Computed mean nearest-neighbour distance and density of states near the Fermi level across crystals of space group P-62m

For 8 crystals of space group P-62m, the table gives the mean nearest-neighbour distance and density of states near the Fermi level. These are calculated values, obtained with WC in SIESTA.

```
crystal	mean nearest-neighbour distance (Å)	DOS within 0.2 eV of the Fermi level (states/eV per atom)
Sc6FeSb2	2.8020	0.95
ZrNiCu	2.5146	0.73
NbReSi	2.5326	0.70
ZrAlNi	2.5663	0.52
Y3TiO6	2.0478	0.48
Ni2Si	2.3351	0.42
Pd2Si	2.4726	0.20
Pt2Si	2.4437	0.20
```

The mean nearest-neighbour distance spans a range from 2.0478 Å for Y3TiO6 up to 2.8020 Å for Sc6FeSb2, which mark the smallest and largest values in the set. There is a general tendency for a higher density of states near the Fermi level to go with a larger mean nearest-neighbour distance. Do not expect it to hold for every pair. There are exceptions, Y3TiO6 among them. Its density of states near the Fermi level (0.48 states/eV per atom) is higher than that of Pd2Si (0.20 states/eV per atom), while its mean nearest-neighbour distance (2.0478 Å) is smaller than that of Pd2Si (2.4726 Å). Along the series Ni2Si 2.3351 Å, Pd2Si 2.4726 Å, Pt2Si 2.4437 Å, only one element changes, moving down a group of the periodic table, but the mean nearest-neighbour distance neither rises nor falls all the way.